How tantalum vacancies differ in maximum shift of a host atom, defect formation energy and outward shift of the neighbours

The table below lists the maximum shift of a host atom, defect formation energy and outward shift of the neighbours of 6 tantalum vacancies, all calculated with PET-MAD-S 1.6 in UPET.

| crystal | crystal structure | defect | max. shift of a host atom (Å) | defect formation energy (eV) | mean outward shift of neighbours (Å) |
|---|---|---|---|---|---|
| YTaBe2Si2 | P-3m1 | Ta vacancy, cell of 23 atoms | 0.10 | 2.24 | -0.046 |
| TaNbC | P3m1 | Ta vacancy, cell of 26 atoms | 0.08 | 4.75 | 0.077 |
| TaNb2N3 | P-6m2 | Ta vacancy, cell of 23 atoms | 0.11 | 3.20 | 0.109 |
| TaNbN2 | Pmm2 | Ta vacancy, cell of 31 atoms | 0.14 | 2.41 | 0.111 |
| TaAs2 | C2/m | Ta vacancy, cell of 35 atoms | 0.18 | 2.29 | -0.027 |
| Ti2TaAl5 | P4/mmm | Ta vacancy, cell of 31 atoms | 0.04 | 1.25 | -0.029 |

Where the outward shift of the neighbours is larger, the defect formation energy is mostly higher too. The tendency has exceptions, among them the Ta vacancy in TaNbN2 and the Ta vacancy in TaNbC. Although the outward shift of the neighbours of the Ta vacancy in TaNbN2 is larger, at 0.111 Å against 0.077 Å, its defect formation energy is lower: 2.41 eV against 4.75 eV. Looking at defect formation energy alone, the Ta vacancy in TaNbC leads with 4.75 eV, and the Ta vacancy in Ti2TaAl5 trails with 1.25 eV. All defects here are neutral, and their energies refer to atoms exchanged with the pure elements.